This entry lists 8 crystals that contain tin together with their minimum direct gaps, which I obtained from PBEsol calculations in FLEUR. The geometries come from an earlier relaxation with r2SCAN. The column with mean atomic mass is taken from the formula, not from any calculation.

| crystal | minimum direct gap (eV) | mean atomic mass (u) |
|---|---|---|
| Si3SnO8 (Cmmm) | 3.49 | 28 |
| GeSnTeS (R3m) | 0.44 | 88 |
| K2SnCl6 (P2_1/c) | 2.83 | 46 |
| ZnSnO3 (R-3) | 1.59 | 46 |
| KSnSb (P6_3mc) | 0.38 | 93 |
| K2SnCl6 (Fm-3m) | 2.38 | 46 |
| TiSn3S8 (R-3m) | 0.57 | 55 |
| Li2SnN2 (P-3m1) | 2.25 | 32 |

- The minimum direct gap ranges from 0.38 eV for KSnSb to 3.49 eV for Si3SnO8.
- As a rule, a larger minimum direct gap goes with a lower mean atomic mass in this table.
- K2SnCl6 (P2_1/c) does not fit this: its minimum direct gap is larger than that of Li2SnN2 (2.83 eV against 2.25 eV), yet its mean atomic mass is higher (46 u against 32 u).